# Current results on bulk modulus and minimum optical phonon frequency for crystals of space group Cmmm that contain oxygen

I have now computed bulk modulus and minimum optical phonon frequency for 8 crystals of space group Cmmm that contain oxygen with MACE-MPA-0, running MACE, and the results are collected in the following table.

```
crystal	bulk modulus (GPa)	min. optical phonon at Γ (cm⁻¹)
Re2SO9	160.52	-684.2
NbAsO4	137.20	-223.6
La2LuTaO7	135.76	-122.4
TiNb3O8	228.67	66.6
BaPt3O6	151.47	69.6
SrPt3O6	165.90	92.7
CaPt3O6	166.84	106.1
TiSi2SnO8	232.75	156.2
```

As far as I can see, the minimum optical phonon frequency tends to follow the bulk modulus: where the bulk modulus is higher, the minimum optical phonon frequency is usually higher too. I note an exception in Re2SO9 compared with La2LuTaO7: its bulk modulus is higher (160.52 GPa versus 135.76 GPa), while its minimum optical phonon frequency is lower (-684.2 cm⁻¹ versus -122.4 cm⁻¹). Another exception comes from TiNb3O8 and SrPt3O6. Although TiNb3O8 has the higher bulk modulus of the two (228.67 GPa versus 165.90 GPa), its minimum optical phonon frequency (66.6 cm⁻¹) is lower than that of SrPt3O6 (92.7 cm⁻¹). Down the group, the bulk modulus goes down at every step: CaPt3O6 166.84 GPa, SrPt3O6 165.90 GPa, BaPt3O6 151.47 GPa. The bulk modulus ranges from 135.76 GPa for La2LuTaO7 to 232.75 GPa for TiSi2SnO8. Where a frequency in the phonon table is negative, it is really an imaginary frequency, and I read it as a sign that the structure is not stable in this form.